### A table of density, volume per atom and density of states near the Fermi level for crystals of space group P3m1

For 7 crystals of space group P3m1, the density, volume per atom and density of states near the Fermi level were calculated with PBEsol. The calculations were done in Quantum ESPRESSO. The table shows the results. The calculations did not produce the mean atomic mass. It was worked out from the formula.

```
crystal,density (g/cm³),volume per atom (Å³),mean atomic mass (u),DOS within 0.2 eV of the Fermi level (states/eV per atom)
HfTiCN,9.4,11.162,63.09,0.565
Ga3SbP2,4.8,22.690,65.48,0.034
AlIn2BAs4,5.1,23.099,70.89,0.071
In3AsN2,6.5,19.012,74.57,0.165
Ta3VCN3,13.1,10.257,80.98,0.422
Hf3Nb3C4,10.3,13.838,86.22,0.589
GaIn2SbAs2,5.5,28.484,95.16,0.080
```

- Crystals with a higher density of states near the Fermi level tend to have a higher density as well. This is a general trend and not a strict rule.
- The trend does not hold for HfTiCN and Ta3VCN3. HfTiCN has a density of states near the Fermi level of 0.565 states/eV per atom, while Ta3VCN3 has 0.422 states/eV per atom. However, HfTiCN has a density of 9.4 g/cm³, which is lower than the 13.1 g/cm³ of Ta3VCN3.
- The highest density in the table belongs to Ta3VCN3 (13.1 g/cm³). The lowest density belongs to Ga3SbP2 (4.8 g/cm³).